# Mean nearest-neighbour distance and maximum zone-centre phonon frequency without LO shift across crystals that contain carbon

We calculated the mean nearest-neighbour distance and maximum zone-centre phonon frequency without LO shift for 11 crystals that contain carbon, using LDA in GPAW, and collected the results in the table that follows.

| crystal | mean nearest-neighbour distance (Å) | max. phonon at Γ, no LO shift (cm⁻¹) |
|---|---|---|
| NbC (rock salt) | 2.208 | 549.1 |
| CaC2 (P-1) | 1.677 | 1895.9 |
| TaNbC2 (P-3m1) | 2.242 | 633.8 |
| Lu3TlC (Pm-3m) | 2.522 | 391.0 |
| SiC (P6_3/mmc) | 1.776 | 1024.2 |
| Sc3PbC (Pm-3m) | 2.413 | 514.0 |
| Y3TlC (Pm-3m) | 2.602 | 312.7 |
| Ta4Ge3C (P-43m) | 2.198 | 578.9 |
| Sc3TlC (Pm-3m) | 2.408 | 466.4 |
| GeC (P6_3/mmc) | 1.856 | 892.3 |
| Lu3PbC (Pm-3m) | 2.523 | 469.0 |

Of all the crystals here, the maximum zone-centre phonon frequency without LO shift is highest for CaC2 (1895.9 cm⁻¹) and lowest for Y3TlC (312.7 cm⁻¹). Looking across the table, a larger mean nearest-neighbour distance tends to come with a lower maximum zone-centre phonon frequency without LO shift.

The tendency does not hold for every pair. TaNbC2 has the larger mean nearest-neighbour distance (2.242 Å against 2.208 Å for NbC), yet its maximum zone-centre phonon frequency without LO shift of 633.8 cm⁻¹ is higher than that of NbC, at 549.1 cm⁻¹. Averaged over the 3 crystals that contain thallium, the maximum zone-centre phonon frequency without LO shift is 390.0 cm⁻¹. For the remaining ones it is 819.6 cm⁻¹.